# Crystals that contain aluminium compared by band gap and volume per atom

Listed here are 9 crystals that contain aluminium together with their band gap and volume per atom, each obtained from an r2SCAN calculation in the unnamed code.

\begin{tabular}{lrrr}
\hline
crystal & structure & band gap (eV) & volume per atom (Å³) \\
\hline
AlIn2Sb2N & P3m1 & 0.000 & 25.960 \\
AlGa6InN8 & Pm & 1.906 & 11.722 \\
Al3Sb2P & Imm2 & 1.172 & 26.141 \\
Hf3Al2MoN2 & P3m1 & 0.000 & 14.985 \\
ZnAlSbTe & R3m & 1.623 & 29.037 \\
AlB2SbAsP & Cm & 0.571 & 17.528 \\
Al7Pb & P4/mmm & 0.000 & 18.174 \\
Al2W4CN & P-3m1 & 0.000 & 12.909 \\
Al2B4AsP5 & Pmm2 & 0.282 & 14.692 \\
\hline
\end{tabular}

No crystal here exceeds ZnAlSbTe in volume per atom, and none falls below AlGa6InN8, whose value of 11.722 Å³ compares with 29.037 Å³ for ZnAlSbTe. Plotted against each other, the band gap and the volume per atom of these crystals scatter without a clear trend. A mean volume per atom of 24.666 Å³ is found for the 4 crystals that contain antimony, compared with 14.496 Å³ for all other entries.

Calculations of this kind do not show whether all of these crystals can actually be made, and some of them exist only on paper.